Table of ionisation energy, minimum direct gap and electron affinity for sheets that contain antimony

Below are the ionisation energy, minimum direct gap and electron affinity for 7 sheets that contain antimony. All values were calculated with LDA using VASP. Before these calculations, the structures had been relaxed with another method, PBE+D3(BJ).

```json
[
  {"crystal": "BiSbTe3", "form": "2 layers", "ionisation energy (eV)": 5.1, "minimum direct gap (eV)": 0.453, "electron affinity (eV)": 4.653},
  {"crystal": "BiSbTe2Se", "form": "3 layers", "ionisation energy (eV)": 5.1, "minimum direct gap (eV)": 0.277, "electron affinity (eV)": 4.859},
  {"crystal": "Sb2Se3", "form": "3 layers", "ionisation energy (eV)": 5.2, "minimum direct gap (eV)": 0.776, "electron affinity (eV)": 4.555},
  {"crystal": "Bi2Sb2Te3Se3", "form": "single layer", "ionisation energy (eV)": 5.4, "minimum direct gap (eV)": 0.727, "electron affinity (eV)": 5.055},
  {"crystal": "Bi3SbTe6", "form": "single layer", "ionisation energy (eV)": 5.5, "minimum direct gap (eV)": 1.099, "electron affinity (eV)": 4.631},
  {"crystal": "BiSbSe3", "form": "single layer", "ionisation energy (eV)": 5.9, "minimum direct gap (eV)": 0.966, "electron affinity (eV)": 5.147},
  {"crystal": "BiSbN2F2", "form": "2 layers", "ionisation energy (eV)": 6.8, "minimum direct gap (eV)": 1.890, "electron affinity (eV)": 5.129}
]
```

In most cases, a crystal with a larger minimum direct gap also has a higher ionisation energy. The tendency does not hold for Sb2Se3 and Bi2Sb2Te3Se3: Sb2Se3 has the larger minimum direct gap, 0.776 eV against 0.727 eV, but a lower ionisation energy, 5.2 eV against 5.4 eV. Looking at the minimum direct gap column, the largest value belongs to BiSbN2F2 (1.890 eV) and the smallest to BiSbTe2Se (0.277 eV). Averaged over the 4 crystals that contain tellurium, the minimum direct gap is 0.639 eV, compared with 1.211 eV for the rest.